Below are 14 crystals of space group Pm with their bulk modulus and Young's modulus, all computed at the SevenNet-l3i5 level using SevenNet 0.13.0.

```json
[
  {"crystal": "Li4TaNb3Ge4O20", "bulk modulus (GPa)": 92.8, "Young's modulus (GPa)": 113.56},
  {"crystal": "VCo2Ni2Si3", "bulk modulus (GPa)": 177.9, "Young's modulus (GPa)": 115.43},
  {"crystal": "PdPtIr2Si4", "bulk modulus (GPa)": 165.6, "Young's modulus (GPa)": 97.85},
  {"crystal": "Cu9Ag3Sn4", "bulk modulus (GPa)": 98.5, "Young's modulus (GPa)": 48.41},
  {"crystal": "BaMgSeO", "bulk modulus (GPa)": 36.8, "Young's modulus (GPa)": 28.24},
  {"crystal": "Co3CuAg2Ir6", "bulk modulus (GPa)": 224.7, "Young's modulus (GPa)": 176.79},
  {"crystal": "GaInAsN", "bulk modulus (GPa)": 67.8, "Young's modulus (GPa)": 61.20},
  {"crystal": "Fe2Ni8PdPt", "bulk modulus (GPa)": 205.9, "Young's modulus (GPa)": 187.15},
  {"crystal": "HfTiH2", "bulk modulus (GPa)": 135.7, "Young's modulus (GPa)": 61.25},
  {"crystal": "NiPt4WMoSi5", "bulk modulus (GPa)": 189.0, "Young's modulus (GPa)": 129.65},
  {"crystal": "NiIr3Si3Ge", "bulk modulus (GPa)": 162.6, "Young's modulus (GPa)": 117.52},
  {"crystal": "Al2GaIn5Sb5P3", "bulk modulus (GPa)": 46.1, "Young's modulus (GPa)": 52.12},
  {"crystal": "Ni5Pt3Si5Ge3", "bulk modulus (GPa)": 158.9, "Young's modulus (GPa)": 119.10},
  {"crystal": "Hf2TiMoSi4", "bulk modulus (GPa)": 175.7, "Young's modulus (GPa)": 192.84}
]
```

Broadly, a higher Young's modulus goes with a higher bulk modulus in this set. Compare Li4TaNb3Ge4O20 and HfTiH2: Li4TaNb3Ge4O20 has the higher Young's modulus, 113.56 GPa against 61.25 GPa, yet its bulk modulus of 92.8 GPa is lower than the 135.7 GPa found for HfTiH2. The 5 crystals that contain nickel have a mean bulk modulus of 178.9 GPa, the others 116.0 GPa.